For 14 films that contain lanthanum we have calculated the work function, surface energy and mean nearest-neighbour distance with r2SCAN, and the runs were done in VASP 6.6.1. The results are tabulated below.

```
crystal,crystal structure,film,work function (eV),surface energy (J/m²),mean nearest-neighbour distance (Å)
LaNiBN(100),P4/nmm,7.4 Å,2.937,1.648,1.855
LaNi2Si(11-20),R-3m,4.0 Å,3.568,1.567,2.404
LaNiSi2(001),Cmcm,8.2 Å,3.795,1.363,2.517
LaNi2Ge2(100),I4/mmm,4.2 Å,3.882,1.325,2.411
LaGa3Cu(100),I4mm,6.4 Å,3.850,1.176,2.614
LaGa2(001),Imma,4.2 Å,2.877,1.163,2.769
LaSi(001),Pnma,9.0 Å,3.233,1.161,2.777
La2InNi2(100),P4/mbm,11.3 Å,2.576,1.131,2.692
LaIrGe3(100),I4mm,6.6 Å,4.092,1.073,2.579
LaNi2As2(101),I4/mmm,3.8 Å,4.485,0.927,2.397
La2Sb(100),I4/mmm,6.9 Å,2.742,0.861,3.298
LaAu(010),Cmcm,17.0 Å,2.729,0.788,3.141
LaPd2Sb2(100),P4/nmm,9.3 Å,4.198,0.787,2.732
LaBi(001),rock salt,9.8 Å,3.712,0.513,3.277
```

The largest mean nearest-neighbour distance in the table belongs to La2Sb(100) (3.298 Å), and the smallest to LaNiBN(100) (1.855 Å). On the whole, crystals with a higher surface energy have a smaller mean nearest-neighbour distance. The tendency is not without exceptions. LaGa3Cu(100) goes against this: its surface energy is higher than that of LaNi2As2(101) (1.176 J/m² against 0.927 J/m²), yet its mean nearest-neighbour distance is larger (2.614 Å against 2.397 Å).